## Net spin moments per atom of crystals of space group Cmm2 from calculation

We calculated the net spin moments per atom of 12 crystals of space group Cmm2 with r2SCAN, using VASP 6.6.1, and collect the results in the table below. All calculations were performed on structures that had previously been relaxed with PBE+U. The mean atomic mass is determined by the composition and is therefore not an outcome of the calculations.

| crystal | mean atomic mass (u) | net moment per atom (μB) |
|---|---|---|
| ZrMn4Sn5O15 | 45.78 | 0.640 |
| NaV2CrO6 | 27.29 | 0.500 |
| CaLaFe3O7 | 38.21 | 0.417 |
| SrLaFe3O7 | 42.17 | 0.417 |
| Ba3TiMn2O9 | 47.58 | 0.400 |
| ZrCr4Sn5O15 | 45.31 | 0.323 |
| Ta2CoPb3O9 | 79.09 | 0.200 |
| Fe2CoMo3O12 | 36.14 | 0.166 |
| ZrCr4Pb5O15 | 63.01 | 0.001 |
| HfCr4Pb5O15 | 66.50 | 0.000 |
| SrYV3O7 | 36.78 | 0.000 |
| VCoAgF6 | 36.86 | 0.000 |

The mean atomic mass of ZrMn4Sn5O15 (45.78 u) is close to that of ZrCr4Sn5O15 (45.31 u), while the net spin moment per atom of ZrMn4Sn5O15 (0.640 μB) departs clearly from that of ZrCr4Sn5O15 (0.323 μB). The net spin moment per atom does not follow the mean atomic mass in any clear way across the table. Separating the 3 crystals that contain lead from the rest gives mean values of the net spin moment per atom of 0.067 μB and 0.318 μB, respectively.